# Computed distance to the site's neighbours and change in volume per atom of silicon-doped crystals that contain phosphorus

This page collects the distance to the site's neighbours and change in volume per atom of 12 silicon-doped crystals that contain phosphorus, as calculated with r2SCAN+D3(BJ)-ATM in the unnamed plane-wave code.

```
crystal,crystal structure,defect,mean distance to neighbours (Å),change in volume (%)
Na3InP2O8,C2/m,"Si-doped, cell of 56 atoms",1.62,0.7
Ga5As4P,Cm,"Si-doped, cell of 50 atoms",2.37,-0.1
In3AsPN,P3m1,"Si-doped, cell of 54 atoms",2.53,-0.3
Al2InAsP2,P3m1,"Si-doped, cell of 54 atoms",2.45,0.0
GaAlP2,P-4m2,"Si-doped, cell of 32 atoms",2.28,-0.9
Ca3Zn2Cu2P4,P-3m1,"Si-doped, cell of 33 atoms",2.32,0.9
Al5In2As4P3,R3m,"Si-doped, cell of 42 atoms",2.46,0.6
Ta4As3P,C2,"Si-doped, cell of 32 atoms",2.58,-0.2
In3P2N,P3m1,"Si-doped, cell of 24 atoms",2.57,4.2
Ga6AsP5,Cm,"Si-doped, cell of 36 atoms",2.36,-0.6
Ba3BPO3,P6_3/mmc,"Si-doped, cell of 48 atoms",3.47,0.4
Cu3PSe4,I-42m,"Si-doped, cell of 32 atoms",2.29,0.1
```

Si-doped Ba3BPO3 has the largest distance to the site's neighbours in the table, at 3.47 Å, while Si-doped Na3InP2O8 has the smallest distance to the site's neighbours, at 1.62 Å. Knowing the distance to the site's neighbours of a crystal in this table tells one little about its change in volume per atom. Si-doped Ta4As3P and Si-doped In3P2N have almost the same distance to the site's neighbours (2.58 Å and 2.57 Å), but their change in volume per atom differs clearly: −0.2 % against 4.2 %.